**Band gaps of crystals with the cubic perovskite structure that contain oxygen**

For 12 crystals with the cubic perovskite structure that contain oxygen, the table gives the band gaps as calculated with LDA (VWN) using FLEUR. The crystal structures were relaxed with PBE beforehand. Unlike the other columns, the mean atomic mass follows directly from the formula.

```
crystal  mean atomic mass (u)  band gap (eV)
EuTiO3                     50           0.00
CdTiO3                     42           0.00
RuPbO3                     71           0.00
BaPbO3                     79           0.00
SrSnO3                     51           0.79
CaSnO3                     41           1.23
BaTiO3                     47           1.68
SrTiO3                     37           1.73
CaTiO3                     27           1.77
KTaO3                      54           2.02
SrZrO3                     45           3.20
SrHfO3                     63           3.60
```

With one element replaced by the next in its group, the band gap drops each time: CaTiO3 1.77 eV, SrTiO3 1.73 eV, BaTiO3 1.68 eV. In this table, the mean atomic mass and the band gap show no clear relation.

Measured band gaps are usually larger than those calculated with LDA (VWN).